Maximum zone-centre phonon frequency without LO shift and density for crystals that contain tellurium

For 7 crystals that contain tellurium we ran PBEsol calculations in VASP 6.6.1. The table shows the resulting maximum zone-centre phonon frequency without LO shift and density.

```
crystal       structure  max. phonon at Γ, no LO shift (cm⁻¹)  density (g/cm³)
KPTeH2O3             Cm                               2275.94             3.16
MgCd2Te2Se           Cm                                278.14             5.09
MgHgTe2            P3m1                                242.92             5.86
BaBeTe2            R-3m                                242.75             5.69
Sn4Pb2Te3Se3       P2/m                                143.56             7.11
SnTe2             Fd-3m                                135.89             6.81
Ge3SnTe4            R3m                                132.40             6.35
```

The density ranges from 3.16 g/cm³ for KPTeH2O3 up to 7.11 g/cm³ for Sn4Pb2Te3Se3. If you compare pairs of crystals, the one with the higher density mostly has the lower maximum zone-centre phonon frequency without LO shift.

Not every pair follows this. For Sn4Pb2Te3Se3 the density is 7.11 g/cm³ and the maximum zone-centre phonon frequency without LO shift is 143.56 cm⁻¹. For Ge3SnTe4 they are 6.35 g/cm³ and 132.40 cm⁻¹. So the higher density here comes with the higher maximum zone-centre phonon frequency without LO shift. Averaged over the 3 crystals that contain tin, the density is 6.76 g/cm³, compared with 4.95 g/cm³ for the rest.